Minimum direct gaps for a set of crystals of space group P3m1

For 13 crystals of space group P3m1 I calculated the minimum direct gaps with HSE06, running the calculations in VASP. The table lists the results. The geometries were relaxed with LDA in a separate step before I ran these calculations. The mean atomic mass follows from the chemical formula alone, so it is not a computed result.

```
crystal,minimum direct gap (eV),mean atomic mass (u)
MgZnO2,3.61,30.42
ScAlInN3,3.58,38.13
ScGa5N6,3.53,39.80
Al2AsP,2.72,39.96
LaAlO3,4.37,42.78
YGaN2,2.52,46.66
Zn4SeS3,3.08,54.58
LaLuO3,6.12,72.38
Cd4SeS3,1.97,78.10
Cd6Te2SeS3,0.88,92.07
Ge2SnTe2Se,0.47,99.69
CdHgSeS,0.88,106.01
Hg4SeS3,0.25,122.19
```

The minimum direct gap is largest for LaLuO3, at 6.12 eV, and smallest for Hg4SeS3, at 0.25 eV. Crystals with a larger minimum direct gap mostly have a lower mean atomic mass. Compare LaLuO3 with ScGa5N6. With 6.12 eV against 3.53 eV, LaLuO3 has a larger minimum direct gap, yet its mean atomic mass of 72.38 u is higher than the 39.80 u of ScGa5N6. In the series Zn4SeS3 3.08 eV, Cd4SeS3 1.97 eV, Hg4SeS3 0.25 eV, only one element changes, moving down a group of the periodic table, and the minimum direct gap falls at every step. The mean minimum direct gap comes to 4.70 eV over the 3 crystals that contain oxygen, and to 1.99 eV over all others.